The outward shift of the neighbours and gap between filled and empty levels of point defects in crystals that contain oxygen

This table gathers the outward shift of the neighbours and gap between filled and empty levels of 11 point defects in crystals that contain oxygen, all computed at the r2SCAN level with VASP 6.6.1.

```
crystal   crystal structure                                      defect  mean outward shift of neighbours (Å)  gap between filled and empty levels (eV)
LiBO2                P2_1/c   O vacancy (3-fold site), cell of 31 atoms                                 -0.30                                      4.17
LaP3O9               C222_1   O vacancy (site 4 of 5), cell of 25 atoms                                 -0.18                                      4.61
SnSiO4                   Pc   O vacancy (site 3 of 4), cell of 23 atoms                                 -0.13                                      3.67
BPO4                    I-4           B-on-P antisite, cell of 30 atoms                                 -0.10                                      1.48
LiO                P6_3/mmc  Li vacancy (site 2 of 2), cell of 31 atoms                                  0.01                                      0.00
GeSn3O8                Pmmm  Sn vacancy (site 1 of 3), cell of 23 atoms                                  0.07                                      0.00
In2CdO4              spinel                Cd vacancy, cell of 27 atoms                                  0.11                                      0.33
MgGaInO4                R3m         In-on-Ga antisite, cell of 28 atoms                                  0.13                                      2.63
CuBiSeO              P4/nmm         Bi-on-Cu antisite, cell of 32 atoms                                  0.22                                      0.00
MgZn5O6                C222  Zn vacancy (site 2 of 3), cell of 23 atoms                                  0.22                                      0.00
ZnAlGaO4               Imma                Al vacancy, cell of 27 atoms                                  0.22                                      0.00
```

The table points to an inverse tendency: the gap between filled and empty levels mostly declines as the outward shift of the neighbours grows. The tendency does not hold everywhere. For the In-on-Ga antisite in MgGaInO4, the outward shift of the neighbours is 0.13 Å, above the 0.01 Å of the Li vacancy in LiO, but the gap between filled and empty levels of the In-on-Ga antisite in MgGaInO4, 2.63 eV, is larger than that of the Li vacancy in LiO, 0.00 eV.